For 10 films with (11-20) faces, the surface energy and mean nearest-neighbour distance were calculated with PET-MAD-S 1.6, using UPET 0.3.1, and are listed in the table.

<table>
<tr><th>crystal</th><th>crystal structure</th><th>film</th><th>surface energy (J/m²)</th><th>mean nearest-neighbour distance (Å)</th></tr>
<tr><td>MgZnSeS(11-20)</td><td>P3m1</td><td>6.1 Å</td><td>0.5</td><td>2.34</td></tr>
<tr><td>AlGaPN(11-20)</td><td>P3m1</td><td>8.7 Å</td><td>0.4</td><td>1.99</td></tr>
<tr><td>SrAlGe(11-20)</td><td>P-6m2</td><td>10.8 Å</td><td>0.9</td><td>2.78</td></tr>
<tr><td>Y2ScGaN4(11-20)</td><td>R3m</td><td>8.2 Å</td><td>2.1</td><td>2.14</td></tr>
<tr><td>SrHfB2C2(11-20)</td><td>P-3m1</td><td>4.4 Å</td><td>1.2</td><td>1.96</td></tr>
<tr><td>PdPtF6(11-20)</td><td>R-3</td><td>10.5 Å</td><td>0.6</td><td>1.94</td></tr>
<tr><td>Pb3SeS2(11-20)</td><td>P-3m1</td><td>6.4 Å</td><td>0.6</td><td>2.76</td></tr>
<tr><td>Sr2NF(11-20)</td><td>R-3m</td><td>5.7 Å</td><td>1.2</td><td>2.45</td></tr>
<tr><td>CaGa2Sb2(11-20)</td><td>R-3m</td><td>8.7 Å</td><td>0.7</td><td>2.67</td></tr>
<tr><td>In5As3P2(11-20)</td><td>R3m</td><td>8.6 Å</td><td>0.6</td><td>2.57</td></tr>
</table>

Across these entries, the surface energy and the mean nearest-neighbour distance vary without an evident pattern between them.